## Point defects in crystals that contain phosphorus: outward shift of the neighbours and defect formation energy

For 15 point defects in crystals that contain phosphorus I calculated the outward shift of the neighbours and defect formation energy with PET-OMat-S, using UPET, and collected the results below.

| crystal | crystal structure | defect | mean outward shift of neighbours (Å) | defect formation energy (eV) |
|---|---|---|---|---|
| K4Li2AsP | Amm2 | K vacancy (site 2 of 2), −3% biaxial strain in the (001) plane, cell of 31 atoms | −0.134 | 0.7 |
| AlGaInP3 | P3m1 | In-on-Al antisite, cell of 24 atoms | 0.133 | 0.8 |
| Al3In2P5 | Imm2 | In-on-Al antisite (site 1 of 2), cell of 30 atoms | 0.148 | 0.8 |
| In4Sb2AsP | R3m | P vacancy, cell of 31 atoms | −0.142 | 1.7 |
| Al2GaAs2P | P3m1 | As-on-Ga antisite, cell of 24 atoms | 0.118 | 1.9 |
| K4ZnP2 | R-3m | Zn vacancy, +1% biaxial strain in the (0001) plane, cell of 27 atoms | −1.050 | 2.0 |
| In4Sb3P | Pmm2 | In vacancy (next to 4 Sb), cell of 31 atoms | −0.498 | 2.1 |
| In2AsP | R3m | As vacancy (site 2 of 2), cell of 31 atoms | −0.166 | 2.1 |
| GaIn2SbP2 | P3m1 | P vacancy (next to 1 Ga and 3 In), cell of 23 atoms | −0.241 | 2.1 |
| In4As3P | R3m | As vacancy (site 2 of 3), cell of 31 atoms | −0.151 | 2.1 |
| KNiPS4 | P4_2/mnm | K vacancy, cell of 27 atoms | 0.032 | 2.7 |
| TiCu4As2P2 | P4/mmm | Ti vacancy, cell of 35 atoms | −0.086 | 3.1 |
| RuP2 | Pnnm | P vacancy, cell of 23 atoms | 0.147 | 3.2 |
| GaAlP2 | P3m1 | P vacancy (next to 3 Al and 1 Ga), cell of 35 atoms | −0.112 | 3.6 |
| AlGa2As2P | I-4m2 | Ga vacancy, +2% biaxial strain in the (001) plane, cell of 29 atoms | −0.081 | 3.8 |

Of all the crystals here, the Zn vacancy in K4ZnP2 has the smallest outward shift of the neighbours, −1.050 Å, and the In-on-Al antisite in Al3In2P5 the largest, 0.148 Å. Defect formation energy and outward shift of the neighbours show no clear connection in this set of crystals.

All defects here are neutral. Their energies are for atoms exchanged with the pure elements.